# Computed values of Debye temperature, mean nearest-neighbour distance and density across crystals of space group P2/m

Listed below are 6 crystals of space group P2/m together with their Debye temperature, mean nearest-neighbour distance and density. Each value is the result of an r2SCAN calculation performed in the unnamed plane-wave code.

| crystal | elastic Debye temperature (K) | mean nearest-neighbour distance (Å) | density (g/cm³) |
|---|---|---|---|
| FeRuTe4 | 355.47 | 2.58 | 8.317 |
| FeRuSe4 | 450.29 | 2.40 | 7.490 |
| FeRuS4 | 640.44 | 2.25 | 5.446 |
| Mg3ZnO4 | 797.67 | 2.10 | 4.466 |
| SiGe3O8 | 846.70 | 1.83 | 5.804 |
| Si3SnO8 | 925.06 | 1.81 | 5.211 |

For this set, the mean nearest-neighbour distance and the Debye temperature rank the crystals in exactly opposite order. Along the series FeRuS4 640.44 K, FeRuSe4 450.29 K, FeRuTe4 355.47 K, in which a single element is exchanged for the one below it in its group, the Debye temperature becomes smaller at each step. The mean Debye temperature is 856.48 K for the 3 crystals that contain oxygen and 482.07 K for all other crystals in the table.